Survey of maximum atomic spin moment and density of states near the Fermi level in point defects in crystals that contain selenium

This table collects the maximum atomic spin moment and density of states near the Fermi level of 16 point defects in crystals that contain selenium. The values come from rev-vdW-DF2 calculations carried out in VASP.

```
crystal     crystal structure                                                                defect  max. spin moment of an atom (μB)  DOS within 0.4 eV of the Fermi level (states/eV per atom)
CrPtSe4                 P-3m1                                            Br-doped, cell of 24 atoms                               2.8                                                      0.319
PtSe2               CdI2 type  Cr-doped, +1.5% biaxial strain in the (0001) plane, cell of 27 atoms                               2.8                                                      0.258
TaPtSe4                 P-3m1                                            Cr-doped, cell of 24 atoms                               2.7                                                      0.458
CrTeSe                   P3m1                                          Te vacancy, cell of 26 atoms                               2.6                                                      0.521
Pt2TeSe3                 P3m1                                                                25% Fe                               1.9                                                      0.638
NbMoTe2Se2               P3m1                                            Fe-doped, cell of 24 atoms                               1.7                                                      0.591
ZrPt2Se6                P-3m1                                             V-doped, cell of 36 atoms                               1.6                                                      0.248
NbFeSe4                 P-6m2                                            Ni-doped, cell of 24 atoms                               1.6                                                      0.703
FeCuSe2                P4/nmm                                                              12.5% Co                               1.5                                                      0.875
VSbSe4                  P-6m2    Ti-doped, +2% biaxial strain in the (0001) plane, cell of 24 atoms                               1.1                                                      0.560
ZrVSe2S2                P-3m1                                                              12.5% As                               1.0                                                      0.457
Pt2Se3S                  P3m1                                            Fe-doped, cell of 24 atoms                               1.0                                                      0.298
VMoTe3Se                 P3m1                                            Sb-doped, cell of 24 atoms                               0.8                                                      0.581
VWSe2S2                  P3m1                                                               12.5% P                               0.7                                                      0.350
VMo3SeS7                 P3m1                                                              11.1% Cr                               0.6                                                      0.189
NiTeSe                   P3m1                                            Fe-doped, cell of 27 atoms                               0.6                                                      0.556
```

Cr-doped TaPtSe4 and ZrVSe2S2 with 12.5% As are close in density of states near the Fermi level, at 0.458 states/eV per atom and 0.457 states/eV per atom, yet well apart in maximum atomic spin moment, at 2.7 μB and 1.0 μB. The data give no clear trend of maximum atomic spin moment with density of states near the Fermi level. Dividing the table by whether the crystals contain vanadium gives 5 crystals with a mean maximum atomic spin moment of 0.8 μB and a remainder with a mean of 1.9 μB.